The following values of densities of states near the Fermi level for 15 crystals of space group R3m are calculated, not measured. The calculations used PBEsol as implemented in Quantum ESPRESSO. Unlike the other columns, the mean atomic mass is fixed by the formula and was not calculated.

\begin{tabular}{lrr}
\hline
crystal & mean atomic mass (u) & DOS within 0.2 eV of the Fermi level (states/eV per atom) \\
\hline
Al2Co2Cu3 & 51.78 & 0.753 \\
Co3Sn2IN & 79.30 & 0.569 \\
ZrSi3Ge2C2 & 43.10 & 0.388 \\
InAg3Au & 127.08 & 0.280 \\
AlCdAuO4 & 57.19 & 0.273 \\
GePb4C5 & 96.15 & 0.257 \\
Be3PbSe2S2 & 57.04 & 0.165 \\
Si4Ge2SnC3 & 41.23 & 0.163 \\
SiSn & 73.40 & 0.134 \\
AlB4Sb5 & 67.90 & 0.131 \\
Al3B2As2N3 & 29.44 & 0.121 \\
GeSn & 95.67 & 0.118 \\
Si8GeC & 30.93 & 0.091 \\
Si9C & 26.48 & 0.079 \\
SiGe6Sn3 & 82.00 & 0.052 \\
\hline
\end{tabular}

Of the crystals listed, Al2Co2Cu3 has the highest density of states near the Fermi level (0.753 states/eV per atom) and SiGe6Sn3 the lowest (0.052 states/eV per atom). The density of states near the Fermi level and the mean atomic mass do not appear to be related in any consistent way here.

It should be borne in mind that such calculations do not establish whether all of these crystals can be made. Some are only on paper.